The table lists the maximum atomic spin moments of 10 crystals of space group P-6m2, as calculated with PBEsol in FLEUR. Mean atomic masses are obtained from the formulas alone and were not calculated.

\begin{tabular}{lrr}
\hline
crystal & mean atomic mass (u) & max. spin moment of an atom (μB) \\
\hline
Co6WMo & 79.17 & 0.3 \\
Co3SiGe & 55.50 & 0.8 \\
Co2Pt2GePb & 131.31 & 1.5 \\
Co3Cu & 60.09 & 1.6 \\
Fe3Ge2 & 62.56 & 2.0 \\
FeCo2Ni & 58.10 & 2.2 \\
YFeNiPt3 & 131.45 & 2.6 \\
YFePt4 & 154.18 & 2.7 \\
MnZnO2 & 38.08 & 4.3 \\
TbCdAs & 115.42 & 5.8 \\
\hline
\end{tabular}

The maximum atomic spin moment ranges from 0.3 μB for Co6WMo to 5.8 μB for TbCdAs. No systematic connection is found between the mean atomic mass and the maximum atomic spin moment of the crystals listed. The 5 crystals that contain cobalt have a mean maximum atomic spin moment of 1.3 μB, the others one of 3.5 μB.